For 13 films with (001) faces, we calculated the work function and density of states near the Fermi level with PBEsol as implemented in SIESTA. Before these calculations, the structures were relaxed with r2SCAN, which is a different method.

\begin{tabular}{lrrrr}
\hline
crystal & crystal structure & film & work function (eV) & DOS within 0.2 eV of the Fermi level (states/eV per atom) \\
\hline
YC2(001) & I4/mmm & 6.1 Å & 4.3 & 0.3 \\
Sr2VO4(001) & I4/mmm & 18.8 Å & 1.3 & 0.3 \\
NiSi(001) & P2\_13 & 6.7 Å & 4.6 & 0.4 \\
Cu5Pt(001) & P2/m & 12.5 Å & 5.0 & 0.4 \\
BaPtGe(001) & P2\_13 & 13.5 Å & 2.5 & 0.4 \\
CuPSe(001) & Pnma & 10.7 Å & 5.0 & 0.5 \\
CoNiB2(001) & P2\_1/m & 10.7 Å & 4.3 & 0.5 \\
HfGe2(001) & Cmcm & 5.6 Å & 4.2 & 0.5 \\
TaNi3(001) & Pmmn & 13.5 Å & 4.2 & 0.6 \\
CoWP(001) & Pnma & 6.7 Å & 4.1 & 0.7 \\
W3Mo2(001) & C2/m & 10.0 Å & 3.4 & 0.7 \\
HfTa2Ge6(001) & C222 & 6.8 Å & 4.4 & 0.7 \\
RhRu(001) & C2/m & 8.2 Å & 5.0 & 1.4 \\
\hline
\end{tabular}

The density of states near the Fermi level does not follow the work function in any clear way here.